Results for films that contain oxygen: density of states near the Fermi level and work function

The following table holds the density of states near the Fermi level and work function of 6 films that contain oxygen. Each value was obtained from a HISS calculation in the unnamed code. Before these calculations, the structures were relaxed with r2SCAN.

| crystal | crystal structure | film | DOS within 0.2 eV of the Fermi level (states/eV per atom) | work function (eV) |
|---|---|---|---|---|
| Sr2AlO4(001) | I4/mmm | 18.7 Å | 0.745 | 5.134 |
| AlWO4(010) | P2_1/c | 6.8 Å | 0.377 | 4.826 |
| ZrO(10-10) | P-62m | 7.6 Å | 0.366 | 3.498 |
| Sr2Cu3O5(100) | Cmmm | 3.9 Å | 0.329 | 4.481 |
| LaTiO3(100) | Pnma | 11.2 Å | 0.307 | 3.011 |
| TaMoO4(100) | Cmmm | 10.4 Å | 0.271 | 4.344 |

Of all crystals in the table, Sr2AlO4(001) has the largest work function, at 5.134 eV. The smallest work function belongs to LaTiO3(100), at 3.011 eV. Crystals with a larger work function tend to have a higher density of states near the Fermi level as well. Compare Sr2Cu3O5(100) with ZrO(10-10). The work function is 4.481 eV for Sr2Cu3O5(100) and 3.498 eV for ZrO(10-10). The density of states near the Fermi level, however, is 0.329 states/eV per atom for Sr2Cu3O5(100) and 0.366 states/eV per atom for ZrO(10-10), so it is lower for Sr2Cu3O5(100).